# Calculated elastic constant C13, density and lattice parameter a of crystals of space group P3m1 that contain sulfur

We have now completed PET-MAD-S 1.6 calculations in UPET 0.3.1 for 11 crystals of space group P3m1 that contain sulfur, and the table below gives the resulting elastic constant C13, density and lattice parameter a for each of them.

```
crystal     C13 (GPa)  density (g/cm³)  a (Å)
CdCu3S4          61.7              4.7   3.74
Mg6TeSe2S3       34.8              2.9   4.18
Cd5Hg3SeS7       42.0              5.8   4.20
Hg6SeS5          38.9              7.5   4.23
MgZn2CdS4        44.0              3.8   3.94
Cd4TeSe2S        33.4              5.4   4.36
Mg5HgTe3S3       29.3              3.9   4.31
Zn5Hg3SeS7       44.0              5.7   3.96
Zn2HgTe2S        31.8              6.2   4.25
ZnCuS2           53.9              4.3   3.69
Cd2SeS           39.5              5.2   4.25
```

The table suggests that a higher elastic constant C13 goes, more often than not, with a smaller lattice parameter a. The comparison between Cd2SeS and Mg6TeSe2S3 runs the other way. Although the elastic constant C13 of Cd2SeS is higher, at 39.5 GPa against 34.8 GPa, its lattice parameter a is larger, at 4.25 Å against 4.18 Å. On average, the lattice parameter a is 4.28 Å among the 4 crystals that contain tellurium, compared with 4.00 Å among the rest of the table. Among these crystals, Cd4TeSe2S has the largest lattice parameter a, at 4.36 Å, while ZnCuS2 has the smallest, at 3.69 Å.